Values of change in volume per atom, substitution energy and distance to the site's neighbours for a set of arsenic-doped crystals that contain phosphorus

Each row of the table is one of 13 arsenic-doped crystals that contain phosphorus. The change in volume per atom, substitution energy and distance to the site's neighbours are given for each. The calculations used MACE-MPA-0 and were run in MACE 0.3.16.

| crystal | crystal structure | defect | change in volume (%) | substitution energy (eV) | mean distance to neighbours (Å) |
|---|---|---|---|---|---|
| In2PO5 | P-1 | As-doped, cell of 32 atoms | 5.521 | 5.802 | 2.27 |
| CuPN2 | I-42d | As-doped, cell of 40 atoms | 4.459 | 3.065 | 2.17 |
| CuSi2P3 | P3m1 | As-doped, cell of 24 atoms | 1.068 | 0.114 | 2.39 |
| MgRh6P4 | P-6m2 | As-doped, cell of 33 atoms | 0.879 | 0.605 | 2.55 |
| CeOs4P12 | Im-3 | As-doped, cell of 34 atoms | 0.803 | 0.539 | 2.42 |
| TiP2O7 | Pa-3 | As-doped, cell of 40 atoms | 0.775 | 4.091 | 1.70 |
| LaOs4P12 | Im-3 | As-doped, cell of 34 atoms | 0.774 | 0.521 | 2.42 |
| GaAlP2 | P-4m2 | As-doped, cell of 32 atoms | 0.735 | 0.212 | 2.45 |
| NbP | I4_1md | As-doped, cell of 36 atoms | 0.662 | 0.709 | 2.55 |
| HfTiSbP | P6_3mc | As-doped, cell of 32 atoms | 0.650 | 0.770 | 2.59 |
| ZnSnP2 | I-42d | As-doped, cell of 32 atoms | 0.443 | 1.762 | 2.46 |
| AlP | Imm2 | As-doped, −1% biaxial strain in the (110) plane, cell of 32 atoms | 0.428 | 0.346 | 2.43 |
| InP | rock salt | As-doped, cell of 54 atoms | 0.368 | -0.080 | 2.83 |

A rough rule holds in this set. A larger distance to the site's neighbours tends to come with a smaller change in volume per atom. Treat it as a tendency only. The trend does not hold for every pair. Compare As-doped MgRh6P4 with As-doped AlP. The distance to the site's neighbours of As-doped MgRh6P4 is 2.55 Å, that of As-doped AlP is 2.43 Å. But the change in volume per atom of As-doped MgRh6P4 is larger, at 0.879 % against 0.428 %. Another exception is As-doped CuSi2P3 compared with As-doped TiP2O7. The distance to the site's neighbours of As-doped CuSi2P3 is larger (2.39 Å vs. 1.70 Å). Its change in volume per atom, however, is larger (1.068 % vs. 0.775 %). Start with the extremes. As-doped InP has the largest distance to the site's neighbours in the table, at 2.83 Å. As-doped TiP2O7 has the smallest, at 1.70 Å.